**On the mean nearest-neighbour distance and density of crystals of space group C2/m**

The table lists the mean nearest-neighbour distance and density of 12 crystals of space group C2/m, calculated with PBE in the unnamed plane-wave code.

<table>
<tr><th>crystal</th><th>mean nearest-neighbour distance (Å)</th><th>density (g/cm³)</th></tr>
<tr><td>ZrTa2CrW2</td><td>2.73</td><td>13.84</td></tr>
<tr><td>Hf3Ta9In10</td><td>2.89</td><td>12.08</td></tr>
<tr><td>Fe2Co5</td><td>2.47</td><td>8.62</td></tr>
<tr><td>SbAs</td><td>2.68</td><td>6.07</td></tr>
<tr><td>Fe3Pt2</td><td>2.58</td><td>13.49</td></tr>
<tr><td>Ni3RuSi8</td><td>2.36</td><td>5.03</td></tr>
<tr><td>TiTa2CrW2</td><td>2.70</td><td>13.96</td></tr>
<tr><td>HfNb5N6</td><td>2.20</td><td>9.14</td></tr>
<tr><td>TiTaSi4</td><td>2.51</td><td>6.42</td></tr>
<tr><td>K2AgF4</td><td>2.34</td><td>3.48</td></tr>
<tr><td>HfTa2CrW2</td><td>2.73</td><td>15.30</td></tr>
<tr><td>Cr3Se4</td><td>2.55</td><td>5.60</td></tr>
</table>

No crystal here exceeds Hf3Ta9In10 in mean nearest-neighbour distance, and none falls below HfNb5N6. As a tendency, the mean nearest-neighbour distance is larger in those crystals whose density is higher. The tendency does not hold for HfNb5N6 and Cr3Se4. Although HfNb5N6 has a higher density (9.14 g/cm³, compared with 5.60 g/cm³), its mean nearest-neighbour distance is smaller: 2.20 Å against 2.55 Å. The tendency also fails for TiTa2CrW2 and Hf3Ta9In10. Of the two, TiTa2CrW2 has the higher density, at 13.96 g/cm³ against 12.08 g/cm³, while its mean nearest-neighbour distance (2.70 Å) is smaller than that of Hf3Ta9In10 (2.89 Å).